Summary of computed ionisation energy and minimum direct gap for films with (11-20) faces

We calculated the ionisation energy and minimum direct gap of 11 films with (11-20) faces with PBEsol as implemented in GPAW, and the values are collected in the table.

```
crystal             crystal structure                    film  ionisation energy (eV)  minimum direct gap (eV)
InN(11-20)                   wurtzite                   7.1 Å                   5.433                      0.7
SiGe(11-20)                      P3m1         7.8 Å, H-capped                   4.552                      1.1
BaNiF6(11-20)                       –  11 Å, F at the surface                   8.297                      1.2
Zn2HgTe2Se(11-20)                P3m1                   8.6 Å                   5.229                      1.3
ScCuS2(11-20)                    P3m1                   7.4 Å                   5.034                      1.4
GaAs(11-20)                  wurtzite                   4.0 Å                   5.530                      1.7
Sc2Al3B5N10(11-20)                  –  7 Å, Sc at the surface                   3.098                      1.8
Al2CS(11-20)                     P3m1                   3.4 Å                   5.335                      2.1
AlBN2(11-20)                        –  8 Å, Al at the surface                   5.063                      2.6
Si(11-20)                    P6_3/mmc         3.8 Å, H-capped                   5.633                      3.1
Y3Al3S2O7(11-20)                    –   8 Å, S at the surface                   7.420                      3.2
```

A comparison of the minimum direct gap with the ionisation energy revealed no systematic connection for these crystals. With 3.2 eV, Y3Al3S2O7(11-20) showed the largest minimum direct gap of all entries. At the other end, the minimum direct gap of InN(11-20) was 0.7 eV. The 4 crystals that contain aluminium had a mean minimum direct gap of 2.4 eV, compared with 1.5 eV for the remainder.